## Formation energy and volume per atom of crystals of space group C2/m

The table lists the formation energy and volume per atom of 18 crystals of space group C2/m, as calculated with MACE-MPA-0+D3(BJ) in MACE.

```
crystal,formation energy (eV/atom),volume per atom (Å³)
SnSeS,-0.481,23.8
ZrSeS,-1.504,23.4
HfPt2Se6,-0.673,22.4
GaCuCl4,-0.978,22.4
Mg2ZnCdSe4,-0.881,20.3
K3GaO3,-1.825,17.8
Hg6Si2O7,-1.416,17.3
Ba2LaSbO6,-2.882,16.3
GaBiO3,-1.629,13.6
In2O3,-1.739,13.5
In2Ge2O7,-1.850,13.2
ZrTi3S2O6,-2.642,12.8
YSc4InN6,-1.686,11.9
GeSn3O8,-1.901,11.6
Sc2AlIn2N5,-0.996,11.3
Zn2P2O7,-2.174,10.9
NaLiCO3,-1.917,10.8
Mg3ZnO4,-2.605,9.5
```

Of all entries, the formation energy is highest for SnSeS (-0.481 eV/atom) and lowest for Ba2LaSbO6 (-2.882 eV/atom). Crystals with a larger volume per atom tend to have a higher formation energy as well. This tendency is not followed by Ba2LaSbO6 and Sc2AlIn2N5. Although Ba2LaSbO6 has the larger volume per atom (16.3 Å³ against 11.3 Å³), its formation energy is lower (-2.882 eV/atom against -0.996 eV/atom). The volume per atom of SnSeS (23.8 Å³) is nearly the same as that of ZrSeS (23.4 Å³), but the formation energy differs clearly: -0.481 eV/atom against -1.504 eV/atom. When the 11 crystals that contain oxygen are taken separately, their mean formation energy is -2.053 eV/atom, against -1.028 eV/atom for all others.